**Table of net spin moment per atom, density of states near the Fermi level and work function for films that contain cobalt**

The table lists the net spin moment per atom, density of states near the Fermi level and work function of 12 films that contain cobalt, which we calculate with WC in SIESTA. Before these calculations, PBE relaxes all crystal structures.

| crystal | crystal structure | film | net moment per atom (μB) | DOS within 0.2 eV of the Fermi level (states/eV per atom) | work function (eV) |
|---|---|---|---|---|---|
| FeCoB2(100) | Pmn2_1 | 7.5 Å | 0.296 | 0.624 | 4.94 |
| MnCoP(010) | Pnma | 6.9 Å | 1.012 | 0.672 | 4.30 |
| MnFe2CoNi2(001) | P2/m | 18.3 Å | 2.013 | 0.685 | 4.72 |
| FeCo(110) | CsCl type | 6.0 Å | 2.275 | 0.751 | 4.72 |
| ScTaCo2(110) | P4/mmm | 6.5 Å | 0.065 | 0.790 | 3.56 |
| Fe3Co2B5(010) | – | 7 Å, Co at the surface | 0.412 | 0.842 | 5.10 |
| ZnCo(10-10) | NiAs type | 9.0 Å | 0.673 | 0.933 | 4.36 |
| Al2CoCuRu2(100) | Cmmm | 6.2 Å | 0.330 | 1.188 | 4.63 |
| CoAg(11-20) | R-3m | 5.4 Å | 0.893 | 1.233 | 4.01 |
| FeCo2Pt3(010) | C2/m | 3.8 Å | 1.448 | 1.234 | 4.87 |
| Co2PdPt(110) | Pmmm | 4.4 Å | 1.201 | 1.372 | 5.22 |
| CoNi3Pd2(010) | Amm2 | 7.5 Å | 0.825 | 1.503 | 4.73 |

The density of states near the Fermi level ranges from 0.624 states/eV per atom for FeCoB2(100) to 1.503 states/eV per atom for CoNi3Pd2(010). Sorting by work function leaves the density of states near the Fermi level without a clear pattern. The mean density of states near the Fermi level comes to 0.827 states/eV per atom for the 5 crystals that contain iron and to 1.099 states/eV per atom for the others.